Below you'll find density of states near the Fermi level and Fermi velocity for 10 crystals that contain tin. These are calculated values. I used FLEUR MaX-R8.1 with WC. All crystal structures come from an earlier relaxation with r2SCAN. The mean atomic mass column comes straight from the formula, not from the calculations.

\begin{tabular}{lrrr}
\hline
crystal & DOS within 0.2 eV of the Fermi level (states/eV per atom) & mean Fermi velocity (×10⁵ m/s) & mean atomic mass (u) \\
\hline
InSnTe2 (P4/mmm) & 0.434 & 5.839 & 122.18 \\
ScPdSn (half-Heusler) & 0.950 & 3.322 & 90.03 \\
TiSn (NiAs type) & 0.641 & 2.897 & 83.29 \\
GeSn (P2/c) & 0.435 & 10.712 & 95.67 \\
Ni3Sn (Fm-3m) & 0.693 & 4.693 & 73.70 \\
PtSnO2 (R-3m) & 0.453 & 4.170 & 86.45 \\
SnAs (rock salt) & 0.343 & 14.066 & 96.82 \\
NiSnSb (half-Heusler) & 0.638 & 6.534 & 99.72 \\
PdSn (NiAs type) & 0.482 & 8.225 & 112.56 \\
MgSn (rock salt) & 0.613 & 9.727 & 71.51 \\
\hline
\end{tabular}

Density of states near the Fermi level and Fermi velocity tend to go opposite ways. Where the density of states near the Fermi level is higher, the Fermi velocity is usually lower. Compare NiSnSb with PtSnO2. NiSnSb has a higher density of states near the Fermi level (0.638 states/eV per atom against 0.453 states/eV per atom). Its Fermi velocity, though, is higher: 6.534 ×10⁵ m/s against 4.170 ×10⁵ m/s. The highest Fermi velocity in the table belongs to SnAs (14.066 ×10⁵ m/s). The lowest belongs to TiSn (2.897 ×10⁵ m/s). InSnTe2 and GeSn have nearly the same density of states near the Fermi level, 0.434 states/eV per atom and 0.435 states/eV per atom. Their Fermi velocities differ clearly: 5.839 ×10⁵ m/s against 10.712 ×10⁵ m/s.